Bulk modulus, minimum optical phonon frequency, Poisson's ratio and transverse speed of sound across crystals that contain silicon

We ran rigid-ion Morse in LAMMPS on 14 crystals that contain silicon. What came out is the bulk modulus, minimum optical phonon frequency, Poisson's ratio and transverse speed of sound you see in the table.

| crystal | structure | bulk modulus (GPa) | min. optical phonon at Γ (cm⁻¹) | Poisson's ratio | transverse speed of sound (km/s) |
|---|---|---|---|---|---|
| MnSiO3 | R-3 | 163 | 162 | 0.34 | 3.6 |
| Mg3ZnSi2O8 | Pmc2_1 | 123 | 48 | 0.31 | 3.9 |
| MgSiO3 | R32 | 215 | 178 | 0.34 | 4.5 |
| MgZnSiO4 | I2_12_12_1 | 130 | 101 | 0.37 | 3.2 |
| Si3GeO8 | Cmmm | 296 | 192 | 0.28 | 5.7 |
| TiSiO4 | Fmmm | 98 | −49 | 0.39 | 3.5 |
| Zn2SiSnO6 | P2_1/c | 197 | 68 | 0.28 | 3.9 |
| TiSiO4 | I-4m2 | 224 | 250 | 0.32 | 4.8 |
| Sc2ZnSiO6 | P2_1/c | 182 | 86 | 0.28 | 4.5 |
| Mg2TiSiO6 | Cm | 123 | 130 | 0.28 | 4.4 |
| Zn4SiSnO8 | I-4 | 121 | 95 | 0.37 | 2.5 |
| SnSiO4 | Fmmm | 89 | −81 | 0.42 | 2.5 |
| SiGe2SnO8 | Cmmm | 265 | 120 | 0.26 | 5.0 |
| TiSiO4 | P2_1 | 7 | 49 | −0.36 | 3.6 |

For the minimum optical phonon frequency, the two ends are TiSiO4 (I-4m2) at 250 cm⁻¹ and SnSiO4 at −81 cm⁻¹. Now compare the minimum optical phonon frequency with the bulk modulus. A higher minimum optical phonon frequency mostly comes with a higher bulk modulus. But look at Mg2TiSiO6 and Zn2SiSnO6. Mg2TiSiO6 has the higher minimum optical phonon frequency, 130 cm⁻¹ against 68 cm⁻¹. Yet its bulk modulus is lower: 123 GPa against 197 GPa. Let's read the phonon table. Any frequency below zero is an imaginary frequency. When one shows up, this form of the structure is not stable.